**Tantalum-doped crystals, with computed substitution energy and density of states near the Fermi level**

The following values of substitution energy and density of states near the Fermi level were computed for 9 tantalum-doped crystals. All calculations were performed with r2SCAN+rVV10 in the unnamed code.

```
crystal    crystal structure                      defect  substitution energy (eV)  DOS within 0.4 eV of the Fermi level (states/eV per atom)
Rh3W                P6_3/mmc  Ta-doped, cell of 24 atoms                      -1.5                                                       0.65
WB2                 P6_3/mmc  Ta-doped, cell of 48 atoms                      -1.2                                                       0.25
VPt3S8                 P-3m1  Ta-doped, cell of 36 atoms                      -1.1                                                       0.38
PtSe2              CdI2 type  Ta-doped, cell of 54 atoms                      -0.4                                                       0.26
NbWS4                  P-6m2  Ta-doped, cell of 24 atoms                       0.0                                                       0.31
HfNbS4                 P-3m1  Ta-doped, cell of 24 atoms                       0.0                                                       0.33
Ti3Au                  Pm-3n  Ta-doped, cell of 32 atoms                       0.3                                                       0.93
Ti3VAl2C2               P3m1  Ta-doped, cell of 32 atoms                       0.3                                                       0.41
ZrHfH4                  Imma  Ta-doped, cell of 24 atoms                       1.8                                                       0.24
```

When the density of states near the Fermi level is compared with the substitution energy, no consistent pattern is found for these crystals. The highest substitution energy in the table is found for Ta-doped ZrHfH4, at 1.8 eV, and the lowest substitution energy for Ta-doped Rh3W, at -1.5 eV.

The defects considered carry no charge, and the atoms added or removed are exchanged with the pure elements.